## Results for carbon vacancies in crystals that contain carbon: defect formation energy, density of states near the Fermi level, maximum shift of a host atom and outward shift of the neighbours

I ran PBE calculations in VASP 6.6.1 for 9 carbon vacancies in crystals that contain carbon, and the table gives the resulting defect formation energy, density of states near the Fermi level, maximum shift of a host atom and outward shift of the neighbours.

```
crystal     crystal structure                                      defect  defect formation energy (eV)  DOS within 0.4 eV of the Fermi level (states/eV per atom)  max. shift of a host atom (Å)  mean outward shift of neighbours (Å)
Si4Ge2SnC3               P3m1   C vacancy (site 2 of 3), cell of 29 atoms                        -0.043                                                       0.21                           1.29                                  -0.2
SiGe4C5                    Cm   C vacancy (site 2 of 5), cell of 29 atoms                         1.332                                                       0.14                           0.45                                  -0.2
HfNbAlC                 P-3m1  C vacancy (next to 6 Nb), cell of 31 atoms                         3.137                                                       0.50                           0.02                                   0.0
Hf2Ti2CN3                R-3m                 C vacancy, cell of 31 atoms                         1.979                                                       0.37                           0.05                                   0.0
ZrHf2CN2                 Imm2                 C vacancy, cell of 29 atoms                         1.909                                                       0.28                           0.10                                   0.1
Zr4C3N                  Pm-3m                 C vacancy, cell of 31 atoms                         1.199                                                       0.24                           0.09                                   0.1
Ti2CN                  P4/mmm                 C vacancy, cell of 31 atoms                         0.717                                                       0.33                           0.10                                   0.1
ZrHf3C3N                 Pmmm  C vacancy (next to 6 Hf), cell of 31 atoms                         1.797                                                       0.21                           0.11                                   0.1
BaHfCCl                   R3m                 C vacancy, cell of 27 atoms                         2.669                                                       0.45                           0.15                                   0.1
```

Crystals with a higher density of states near the Fermi level mostly had a higher defect formation energy as well. One exception was the C vacancy in Ti2CN: its density of states near the Fermi level was higher than that of the C vacancy in ZrHf3C3N (0.33 states/eV per atom against 0.21 states/eV per atom), yet its defect formation energy was lower (0.717 eV against 1.797 eV). Taking only the 5 crystals that contain hafnium, I got a mean density of states near the Fermi level of 0.36 states/eV per atom. The others gave a mean of 0.23 states/eV per atom. The density of states near the Fermi level ranged from 0.14 states/eV per atom for the C vacancy in SiGe4C5 up to 0.50 states/eV per atom for the C vacancy in HfNbAlC. For the defect energies, the defects were neutral and atoms were exchanged with the pure elements.